Using VASP 6.6.1 at the PBE level, we calculated the electronic permittivity and bulk modulus of 16 crystals that contain oxygen. The values are listed below.

```
crystal,electronic relative permittivity,bulk modulus (GPa)
CO2 (Fd-3m),3.0,211.9
Hf2SiSnO8 (Pmmm),4.5,208.6
NbAlO4 (Cmmm),5.1,204.8
ZrHfTiSiO8 (I-4m2),4.6,200.1
SrTi2SnO6 (Fm-3m),7.9,171.7
ScGaIn2O6 (P-6m2),4.7,158.2
SnPbO3 (cubic perovskite),6.3,145.6
Mg2ZrO4 (spinel),3.6,142.1
Mg2SnO4 (spinel),3.9,141.5
Ba2TaInO6 (P4/mmm),4.9,135.5
Ba2HfTiO6 (Amm2),5.0,130.3
Si2N2O (Imm2),3.3,123.4
SiGe3N4O2 (P1),3.9,86.6
Nb2AsPO10 (P-4m2),4.1,79.6
BiAsO4 (Cmcm),4.5,50.2
ZnCdGeSnO6 (R3),4.8,35.9
```

The highest bulk modulus here is that of CO2, 211.9 GPa, and the lowest is found for ZnCdGeSnO6, 35.9 GPa. In this table there is no clear relation between the electronic permittivity and the bulk modulus. The mean bulk modulus is 179.7 GPa among the 3 crystals that contain hafnium and 129.8 GPa among the remainder.